Table of change in volume per atom and distance to the site's neighbours for point defects in crystals that contain magnesium

Listed below are 11 point defects in crystals that contain magnesium with their change in volume per atom and distance to the site's neighbours, all calculated with SCAN using VASP 6.6.1.

```
crystal    crystal structure                                                               defect  change in volume (%)  mean distance to neighbours (Å)
MgPb2                  P-6m2                                                               25% Au                -1.025                            3.226
MgCO3                   R-3c                                            N-doped, cell of 30 atoms                 0.965                            1.309
MgZn2CdO4                R3m                                                                25% P                10.441                            2.493
MgTe                    Imm2  Bi-doped, +0.5% biaxial strain in the (110) plane, cell of 32 atoms                 0.268                            2.862
Mg2ZnCdO4               P4mm                                           Sb-doped, cell of 32 atoms                 4.024                            2.289
Mg2Si           antifluorite                                            N-doped, cell of 24 atoms                -2.293                            2.747
Mg7ZnO8                 P2/m                                                             14.3% Li                -1.262                            2.129
MgGeP2                 I-42d                                           Sb-doped, cell of 32 atoms                 1.793                            2.689
MgZrCu2C2             P4/mmm                                                                25% N                -1.775                            1.895
MgAlGaO4                 R3m                                                                25% N                 3.588                            2.035
Mg2Sn           antifluorite                                           Bi-doped, cell of 24 atoms                 1.220                            3.026
```

The change in volume per atom and the distance to the site's neighbours appear unrelated across these crystals. The values of change in volume per atom span from 10.441 % for MgZn2CdO4 with 25% P down to -2.293 % for N-doped Mg2Si. Averaged over the 3 crystals that contain zinc, the change in volume per atom is 4.401 %. The remaining crystals average 0.343 %.